Crystals that contain sulfur: formation energy, bulk modulus and Poisson's ratio

Below are 10 crystals that contain sulfur, each with its formation energy, bulk modulus and Poisson's ratio as calculated with MACE-MPA-0 in MACE.

```
crystal     structure  formation energy (eV/atom)  bulk modulus (GPa)  Poisson's ratio
Sr4TeS3         Pm-3m                      -1.981               43.10            0.228
RbInS2         I4/mcm                      -0.912               21.90            0.274
Pb5Se3S2         C2/m                      -0.561               45.62            0.288
Pb2SeS         P4/mmm                      -0.553               46.52            0.289
Ca2ZrHfS6      Pmc2_1                      -1.745               52.94            0.290
MgPb3S4         Pm-3m                      -0.642               53.07            0.293
LuS         rock salt                      -1.882              104.49            0.302
MgCd2Se2S        P2_1                      -0.861               44.32            0.346
AlAgSeS    I2_12_12_1                      -0.690               52.67            0.362
Pd3PtS4          Fmmm                      -0.425              102.92            0.390
```

Crystals with a higher bulk modulus mostly have a higher Poisson's ratio too. Ca2ZrHfS6 and MgCd2Se2S go against this. Ca2ZrHfS6 has the higher bulk modulus, 52.94 GPa to 44.32 GPa, while its Poisson's ratio of 0.290 is lower than the 0.346 of MgCd2Se2S. The Poisson's ratio ranges from 0.228 for Sr4TeS3 up to 0.390 for Pd3PtS4. MgPb3S4 (bulk modulus 53.07 GPa) and AlAgSeS (bulk modulus 52.67 GPa) are nearly level in bulk modulus. In Poisson's ratio they differ clearly, 0.293 against 0.362.